### Computed volume per atom, Fermi velocity and density of selected crystals of space group I-4m2

The table below gives the volume per atom, Fermi velocity and density of 8 crystals of space group I-4m2, which I calculated with WC in SIESTA. Unlike the other columns, the mean atomic mass is fixed by the formula.

| crystal | volume per atom (Å³) | mean Fermi velocity (×10⁵ m/s) | mean atomic mass (u) | density (g/cm³) |
|---|---|---|---|---|
| InNiAu2 | 16.3 | 6.57 | 142 | 14.41 |
| MnFePt2 | 13.9 | 3.31 | 125 | 15.01 |
| PtSi | 15.5 | 7.54 | 112 | 11.94 |
| MnFePd2 | 13.6 | 3.05 | 81 | 9.86 |
| InAgAu2 | 18.1 | 11.21 | 154 | 14.15 |
| SiGe | 17.1 | 13.18 | 50 | 4.89 |
| TiSi | 15.6 | 3.93 | 38 | 4.04 |
| InSi | 21.2 | 10.41 | 71 | 5.61 |

At the top end of volume per atom is InSi with 21.2 Å³. At the bottom end is MnFePd2 with 13.6 Å³. On the whole, the volume per atom rises with the Fermi velocity, though not for every pair.

SiGe goes against this. Its Fermi velocity is higher than that of InSi (13.18 ×10⁵ m/s against 10.41 ×10⁵ m/s), yet its volume per atom is smaller (17.1 Å³ against 21.2 Å³). Mean volume per atom: 18.5 Å³ for the 3 crystals that contain indium, 15.1 Å³ for the rest.